## Crystals that contain sulfur and their minimum direct gap and density

This table presents the minimum direct gap and density of 12 crystals that contain sulfur. The values were computed with PW91 using Quantum ESPRESSO. Unlike the other columns, the mean atomic mass is determined by the formula alone and was not calculated.

| crystal | structure | minimum direct gap (eV) | mean atomic mass (u) | density (g/cm³) |
|---|---|---|---|---|
| PtS | P4_2/mmc | 0.40 | 114 | 9.90 |
| Pb2SeS | R-3m | 0.45 | 131 | 7.69 |
| Pb2SeS | Pmm2 | 0.46 | 131 | 7.62 |
| Cd2Pb2SeS3 | P3m1 | 1.60 | 102 | 5.42 |
| AgGaS2 | R3m | 0.82 | 60 | 5.12 |
| Cd2SeS | P3m1 | 0.62 | 84 | 5.00 |
| Zn2TeS | P3m1 | 0.20 | 73 | 4.89 |
| Zn2SeS | P3m1 | 1.37 | 60 | 4.62 |
| CdS | zinc blende | 0.97 | 72 | 4.60 |
| AgGaS2 | I-42d | 0.87 | 60 | 4.54 |
| Mg2TeS | P3m1 | 1.49 | 52 | 3.06 |
| Mg2SeS | P3m1 | 2.75 | 40 | 2.66 |

- Of all the entries, PtS shows the highest density (9.90 g/cm³) and Mg2SeS the lowest (2.66 g/cm³).
- A higher mean atomic mass is usually accompanied by a higher density in this table.
- Not every pair follows the trend. Zn2TeS, whose mean atomic mass is higher than that of AgGaS2 (R3m) (73 u versus 60 u), has a density of 4.89 g/cm³, which is lower than the 5.12 g/cm³ found for AgGaS2 (R3m).
- The difference in density between Zn2TeS and AgGaS2 (R3m) is explained by the space the atoms occupy. The volume per atom of Zn2TeS is 24.64 Å³ against 19.61 Å³, which more than offsets its heavier atoms.
- Those 3 crystals in the table that contain lead average 6.91 g/cm³ in density, while the others average 4.93 g/cm³.